Screening crystals that contain zinc by minimum optical phonon frequency and maximum zone-centre phonon frequency without LO shift

For each of 11 crystals that contain zinc, we calculated the minimum optical phonon frequency and maximum zone-centre phonon frequency without LO shift with PBEsol, using VASP 6.6.1.

```
crystal     structure  min. optical phonon at Γ (cm⁻¹)  max. phonon at Γ, no LO shift (cm⁻¹)
LiZn2Ir       Heusler                           170.15                                391.10
CaZnO2           P3m1                           102.01                                519.28
NaZnO4           P2/m                            97.00                               1044.43
Mg2Zn3CdO6         R3                            77.55                                584.91
SrZnAsF        P4/nmm                            74.59                                293.33
CaMgZn4As4       P2/m                            61.17                                232.58
Zn4TeSe2S        Pmm2                            58.17                                301.02
ZnIn4P4S          R3m                            36.64                                354.57
ZnPbAsP          P3m1                            33.40                                289.03
Zn3HgS4            Pm                            28.81                                340.18
Mg5ZnSe6         Cmmm                           -27.58                                228.47
```

Where the maximum zone-centre phonon frequency without LO shift is higher, the minimum optical phonon frequency is usually higher too. The trend has exceptions. Zn3HgS4 has a higher maximum zone-centre phonon frequency without LO shift than CaMgZn4As4 (340.18 cm⁻¹ against 232.58 cm⁻¹), yet its minimum optical phonon frequency, 28.81 cm⁻¹, is lower than that of CaMgZn4As4, 61.17 cm⁻¹. The phonon frequencies below include negative numbers. These are the usual way of writing imaginary frequencies, and their presence means that this form of the structure is not stable.